For 19 crystals of three elements, the formation energy and mean nearest-neighbour distance were calculated with GPAW at the PBE level and are given in the table.

| crystal | formation energy (eV/atom) | mean nearest-neighbour distance (Å) |
|---|---|---|
| Si5Ge2C (Pm) | 0.2856 | 2.199 |
| Si2Ge3Sn (P3m1) | 0.0848 | 2.483 |
| In6GeS (P-6m2) | 0.0657 | 2.747 |
| Ge3Te2S (I4/mmm) | −0.0703 | 2.799 |
| Al3GaSb4 (P3m1) | −0.1643 | 2.689 |
| CaZn2Ga2 (P4/nmm) | −0.3358 | 2.677 |
| SrSn2Pb (P4/mmm) | −0.3638 | 3.489 |
| Ca3Si5Ge (R3) | −0.3705 | 2.622 |
| Ti2Al3C4 (P6_3/mmc) | −0.4290 | 2.050 |
| ScGa5Co (P4/mmm) | −0.4502 | 2.579 |
| Sc2AlSb3 (P-6m2) | −0.5171 | 2.925 |
| Ti3W2Si3 (P6_3/mcm) | −0.5715 | 2.554 |
| SrSiN2 (P4/nmm) | −0.7952 | 1.999 |
| NaAuCl2 (P4/mmm) | −0.8557 | 2.772 |
| LiInSe2 (Pna2_1) | −0.8827 | 2.585 |
| Ba3Te2Se (P-6m2) | −1.8158 | 3.461 |
| CsTlF3 (cubic perovskite) | −2.1760 | 2.590 |
| Si2GeO6 (C222) | −2.2799 | 1.647 |
| Al2SiO5 (Cmcm) | −2.7632 | 1.801 |

A clear trend of the mean nearest-neighbour distance with the formation energy is not found for these crystals. SrSn2Pb and Ca3Si5Ge differ little in formation energy (−0.3638 eV/atom against −0.3705 eV/atom) but clearly in mean nearest-neighbour distance (3.489 Å against 2.622 Å). Si5Ge2C has the highest formation energy (0.2856 eV/atom) and Al2SiO5 the lowest (−2.7632 eV/atom).